Mean nearest-neighbour distance and bulk modulus in crystals of space group Pm that contain selenium

Here we compare mean nearest-neighbour distance and bulk modulus for 17 crystals of space group Pm that contain selenium. The values come from calculations with MACE-MPA-0, run in MACE 0.3.16.

| crystal | mean nearest-neighbour distance (Å) | bulk modulus (GPa) |
|---|---|---|
| Sn2Pb2Te2SeS | 3.0090 | 28.52 |
| Na10In2Se7S | 2.7510 | 21.31 |
| Hg8Te3Se2S3 | 2.6918 | 39.46 |
| TiTaTe2Se2 | 2.6407 | 19.43 |
| Mg8Te3Se2S3 | 2.5789 | 45.60 |
| MgCd5Se3S3 | 2.5743 | 45.27 |
| MgZnCdHgSe4 | 2.5719 | 43.70 |
| Mg3Cd2Hg5TeSeS8 | 2.5564 | 45.30 |
| Mg6TeSe3S2 | 2.5499 | 47.82 |
| Mg3Zn5Se8 | 2.5124 | 51.60 |
| Mg8TeSeS6 | 2.5016 | 48.92 |
| PdPt3TeSe3 | 2.4880 | 86.48 |
| ZnCd2NiSe4 | 2.4814 | 46.69 |
| Mg3Zn3TeSe3S2 | 2.4768 | 48.85 |
| ZnBeCd2Se4 | 2.4209 | 51.60 |
| Li2Al2Se3S | 2.3227 | 34.08 |
| Ca4SeS3O12 | 1.7526 | 62.20 |

As a rule, a higher bulk modulus goes with a smaller mean nearest-neighbour distance. Some crystals may not follow it. Not every crystal fits. Mg6TeSe3S2 has a higher bulk modulus than Li2Al2Se3S (47.82 GPa against 34.08 GPa), but a larger mean nearest-neighbour distance (2.5499 Å against 2.3227 Å).